### Computed density and density of states near the Fermi level for crystals of space group R3

Here we collect density and density of states near the Fermi level of 8 crystals of space group R3, each value calculated with PBE using the unnamed plane-wave code.

| crystal | density (g/cm³) | DOS within 0.2 eV of the Fermi level (states/eV per atom) |
|---|---|---|
| Ga7Sn | 6.1 | 0.439 |
| Nb2Ag2Se3O3 | 6.2 | 0.520 |
| Na2Sb2S3O3 | 3.7 | 0.159 |
| Si7Ge | 3.0 | 0.093 |
| Ni4Si3Sn | 7.0 | 0.451 |
| Co3RuSi4 | 7.0 | 0.552 |
| FeCo3Si3Ge | 7.1 | 0.608 |
| Ni4PtSi3 | 8.8 | 0.490 |

- The table shows the density mostly following the density of states near the Fermi level: higher density of states near the Fermi level, higher density.
- Co3RuSi4 and Ni4PtSi3 do not fit the tendency. With the higher density of states near the Fermi level (0.552 states/eV per atom against 0.490 states/eV per atom), Co3RuSi4 still has the lower density (7.0 g/cm³ against 8.8 g/cm³).
- FeCo3Si3Ge has the highest density of states near the Fermi level in the table, at 0.608 states/eV per atom, and Si7Ge the lowest, at 0.093 states/eV per atom.